Here we collect 13 films that contain platinum and their mean nearest-neighbour distance, surface energy and work function. Every value was calculated with PBEsol, using VASP 6.6.1.

| crystal | crystal structure | film | mean nearest-neighbour distance (Å) | surface energy (J/m²) | work function (eV) |
|---|---|---|---|---|---|
| PdPtSe4(010) | P2_1/c | 8.7 Å | 2.42 | 0.40 | 4.9 |
| Al3CoNiPt(010) | Amm2 | 6.2 Å | 2.47 | 1.73 | 4.9 |
| PtSi(100) | Pnma | 5.6 Å | 2.37 | 1.75 | 5.2 |
| PtSn2(111) | fluorite | 3.7 Å | 2.76 | 0.74 | 4.1 |
| AlPt(001) | P2_13 | 9.7 Å | 2.54 | 1.66 | 4.6 |
| PdPtGe2(100) | Pmn2_1 | 3.6 Å | 2.51 | 1.03 | 4.9 |
| Pt2Mo(001) | Immm | 16.5 Å | 2.70 | 2.68 | 5.5 |
| FePt(11-20) | R-3m | 4.0 Å | 2.52 | 2.33 | 4.9 |
| FeCoPt2(110) | Pmmm | 6.5 Å | 2.58 | 2.05 | 5.3 |
| Pt2Si(010) | Pnma | 7.3 Å | 2.41 | 1.80 | 5.0 |
| VNiPt(001) | C2/c | 8.5 Å | 2.50 | 2.38 | 5.1 |
| PtIrSi2(100) | Pmn2_1 | 7.1 Å | 2.34 | 2.19 | 5.0 |
| FeCo2Pt3(110) | P4/mmm | 7.5 Å | 2.55 | 2.54 | 5.1 |

On the whole, the surface energy and the work function go up together: a higher surface energy tends to come with a larger work function. FePt(11-20) and PtSi(100) do not follow this. The surface energy of FePt(11-20) is higher (2.33 J/m² versus 1.75 J/m²), but its work function of 4.9 eV is smaller than the 5.2 eV of PtSi(100). Of all crystals in the table, Pt2Mo(001) has the highest surface energy (2.68 J/m²) and PdPtSe4(010) the lowest surface energy (0.40 J/m²).